## Computed maximum shift of a host atom and outward shift of the neighbours of point defects in crystals that contain tin

Here are the calculated maximum shift of a host atom and outward shift of the neighbours for 12 point defects in crystals that contain tin, obtained with PET-OMAD-S in UPET.

```
crystal	crystal structure	defect	max. shift of a host atom (Å)	mean outward shift of neighbours (Å)
Ge3SnTe4	Cm	Te vacancy (site 3 of 4), cell of 31 atoms	3.24	-0.72
Mg6SnAs	Amm2	Mg vacancy (next to 10 Mg and 2 Sn), cell of 31 atoms	0.96	-0.13
Ge9Sn	R3m	Ge vacancy (site 4 of 9), cell of 29 atoms	0.85	-0.42
Ca2SnPCl3	P4/mmm	Cl vacancy (next to 2 Ca and 2 Sn), cell of 27 atoms	0.76	-0.35
SiSn	Imm2	Sn vacancy (site 3 of 3), cell of 29 atoms	0.63	-0.54
Si3Ge3Sn2C2	R3m	Sn vacancy (4-fold site), cell of 29 atoms	0.59	0.07
SiGeSn2	P3m1	Sn vacancy (next to 1 Ge and 3 Si), cell of 31 atoms	0.49	-0.39
SnSO	P2_13	S vacancy, cell of 23 atoms	0.25	-0.06
CdHgSnS4	I-4	Sn-on-Hg antisite, cell of 35 atoms	0.18	0.18
In2Ag9Sn	Cmmm	Ag vacancy (site 2 of 4), cell of 23 atoms	0.11	-0.03
PtSn	NiAs type	Pt vacancy, cell of 31 atoms	0.08	-0.06
NiCuPd4Sn2	Pmmm	Pd-on-Sn antisite, cell of 32 atoms	0.06	-0.01
```

In most cases, the crystal with the larger outward shift of the neighbours has the smaller maximum shift of a host atom. The Sn vacancy in Si3Ge3Sn2C2 and the Pt vacancy in PtSn go against this. The outward shift of the neighbours of the Sn vacancy in Si3Ge3Sn2C2 is larger (0.07 Å against -0.06 Å), but its maximum shift of a host atom is larger (0.59 Å against 0.08 Å). The maximum shift of a host atom is largest for the Te vacancy in Ge3SnTe4 (3.24 Å) and smallest for the Pd-on-Sn antisite in NiCuPd4Sn2 (0.06 Å).